Below are surface energy, ionisation energy and band gap for 8 films with (11-20) faces. These are calculated values, obtained with PBEsol in VASP.

| crystal | crystal structure | film | surface energy (J/m²) | ionisation energy (eV) | band gap (eV) |
|---|---|---|---|---|---|
| Ge5Te2Se2S(11-20) | R3m | 8.0 Å | 0.3 | 4.7 | 0.6 |
| NiPtTe2(11-20) | R3m | 3.9 Å | 0.7 | 5.0 | 0.2 |
| ZnHg4Se5(11-20) | R3m | 6.4 Å | 0.2 | 5.4 | 0.9 |
| MgTe(11-20) | wurtzite | 9.1 Å | 0.3 | 6.0 | 2.7 |
| GaAlAs2(11-20) | P3m1 | 16.0 Å | 0.7 | 5.1 | 1.0 |
| InAgSe2(11-20) | P3m1 | 6.4 Å | 0.2 | 5.3 | 0.8 |
| GeSb2Se4(11-20) | R-3m | 7.7 Å | 0.1 | 4.8 | 0.5 |
| CaGe2(11-20) | P6_3mc | 8.0 Å | 0.9 | 4.2 | 0.4 |

The ionisation energy ranges from 4.2 eV for CaGe2(11-20) to 6.0 eV for MgTe(11-20). A larger band gap tends to go with a higher ionisation energy. This is a tendency, not a strict rule. An exception: Ge5Te2Se2S(11-20) has a larger band gap than NiPtTe2(11-20) (0.6 eV against 0.2 eV), yet its ionisation energy of 4.7 eV is lower than the 5.0 eV of NiPtTe2(11-20). Mean ionisation energy: 4.6 eV for the 3 crystals that contain germanium, 5.4 eV for the rest.